For 7 crystals that contain indium we calculated the volume per atom and density of states near the Fermi level with PBE, using VASP. The results are collected in the table below. The mean atomic mass is listed for reference only. It is taken from the formula and was not calculated.

| crystal | structure | mean atomic mass (u) | volume per atom (Å³) | DOS within 0.2 eV of the Fermi level (states/eV per atom) |
|---|---|---|---|---|
| Li2In2Sn2Sb3As | Fmm2 | 92 | 29.867 | 0.358 |
| ScGaInSb3 | I4mm | 99 | 27.449 | 0.477 |
| In2PCl | R-3m | 74 | 25.736 | 0.376 |
| In3Cu2Ag2Sn | Pmm2 | 101 | 20.312 | 0.325 |
| InBP2 | P3m1 | 47 | 18.361 | 0.105 |
| InPt6Bi | P4/mmm | 187 | 17.305 | 0.441 |
| InAuH2O4 | Pm | 47 | 10.492 | 0.301 |

The density of states near the Fermi level spans a range from 0.105 states/eV per atom for InBP2 up to 0.477 states/eV per atom for ScGaInSb3. In most rows, a higher density of states near the Fermi level is paired with a higher mean atomic mass. Treat this as a tendency, not a rule. In2PCl and In3Cu2Ag2Sn go against this tendency. The density of states near the Fermi level of In2PCl (0.376 states/eV per atom) is higher than that of In3Cu2Ag2Sn (0.325 states/eV per atom), yet its mean atomic mass (74 u) is lower than the mean atomic mass of In3Cu2Ag2Sn (101 u).